**A survey of crystals that contain chromium: computed mean nearest-neighbour distances**

For 9 crystals that contain chromium, the mean nearest-neighbour distances listed in the table are results of calculations carried out with Quantum ESPRESSO at the PBE level. Unlike the other entries, the mean atomic mass is taken from the formula rather than from the calculations.

\begin{tabular}{lrrr}
\hline
crystal & structure & mean nearest-neighbour distance (Å) & mean atomic mass (u) \\
\hline
MgCr4O8 & F-43m & 1.95 & 28 \\
CrSi & zinc blende & 2.37 & 40 \\
Cr2MoN3 & P-62c & 2.08 & 40 \\
MnCrS2 & P4/mmm & 2.53 & 43 \\
TaCr5N6 & P-6m2 & 2.05 & 44 \\
NbCrN & P4/nmm & 2.07 & 53 \\
Cr3Mo3Si2 & R32 & 2.42 & 63 \\
NbCr2 & cubic Laves & 2.60 & 66 \\
BaCrSb2 & I4/mmm & 3.08 & 108 \\
\hline
\end{tabular}

At one end of the range of mean nearest-neighbour distances stands BaCrSb2 with 3.08 Å, at the other MgCr4O8 with 1.95 Å. Taken together, the entries show the mean nearest-neighbour distance growing with the mean atomic mass in most cases, so that a higher mean atomic mass mostly goes with a larger mean nearest-neighbour distance. A counterexample is provided by TaCr5N6, whose mean atomic mass is higher than that of CrSi (44 u against 40 u) while its mean nearest-neighbour distance is smaller (2.05 Å against 2.37 Å).